Bulk modulus, volume per atom and Young's modulus of crystals of space group Pmm2 that contain tin from calculation

Using UPET, we computed the bulk modulus, volume per atom and Young's modulus of 11 crystals of space group Pmm2 that contain tin at the PET-MAD-S 1.6 level. The results are listed in the table.

| crystal | bulk modulus (GPa) | volume per atom (Å³) | Young's modulus (GPa) |
|---|---|---|---|
| Ba4AlSn3 | 28.13 | 39.218 | 41.4 |
| GeSnPb2 | 40.58 | 35.148 | 44.3 |
| Ag6SnBi | 83.60 | 19.719 | 45.0 |
| Ag3Au3Sn2 | 85.85 | 19.553 | 45.4 |
| CdAg5Sn2 | 74.27 | 19.425 | 53.1 |
| InCuAg5Sn | 82.50 | 17.845 | 65.7 |
| Cu6SnPb | 97.31 | 14.668 | 91.3 |
| GaCu6Sn | 117.89 | 13.079 | 124.9 |
| AlCu6Sn | 121.22 | 13.038 | 134.2 |
| ZrTa3Nb2Sn2 | 139.21 | 19.160 | 150.0 |
| Si3SnC4 | 191.93 | 11.646 | 361.3 |

Of all entries, the Young's modulus is highest for Si3SnC4, at 361.3 GPa, and lowest for Ba4AlSn3, at 41.4 GPa. For the majority of entries, a crystal whose bulk modulus is higher than that of another also has a higher Young's modulus.

For Ag6SnBi and CdAg5Sn2 the trend is reversed: Ag6SnBi has the higher bulk modulus of the two (83.60 GPa against 74.27 GPa), while its Young's modulus is lower (45.0 GPa against 53.1 GPa). A similar inversion also appears for Ag3Au3Sn2 relative to InCuAg5Sn: its bulk modulus is higher (85.85 GPa against 82.50 GPa), while its Young's modulus of 45.4 GPa is lower than the value of 65.7 GPa obtained for InCuAg5Sn. The 4 crystals that contain silver have a mean Young's modulus of 52.3 GPa, compared with 135.3 GPa for the remaining crystals.